### Calculated density of states near the Fermi level and Fermi velocity of crystals of space group Cmmm

For 16 crystals of space group Cmmm, the density of states near the Fermi level and Fermi velocity were calculated with LDA. The program used was GPAW 26.7.0. The table below shows the results.

```
crystal  DOS within 0.2 eV of the Fermi level (states/eV per atom)  mean Fermi velocity (×10⁵ m/s)
Ag3Au                                                         0.28                          12.069
Ag3Pt                                                         0.32                           8.059
AgAuSb2                                                       0.39                          12.231
NbWMo2                                                        0.46                           7.571
AlW                                                           0.46                           7.361
NbMo3                                                         0.50                           7.272
TiVSi2                                                        0.63                           3.288
TaNbMo2                                                       0.64                           6.596
TaW                                                           0.66                           7.080
CrW                                                           0.69                           5.490
VSi                                                           0.71                           4.288
TiRe                                                          0.94                           4.777
TiNbMo2                                                       1.03                           4.181
FeRu                                                          1.36                           3.767
PdPt3                                                         1.78                           3.388
CoRh                                                          1.93                           2.807
```

Crystals with a higher density of states near the Fermi level mostly have a lower Fermi velocity. This is a tendency, not a strict rule. Compare TiRe and TiVSi2. TiRe has the higher density of states near the Fermi level, 0.94 states/eV per atom against 0.63 states/eV per atom. Its Fermi velocity, however, is higher: 4.777 ×10⁵ m/s against 3.288 ×10⁵ m/s.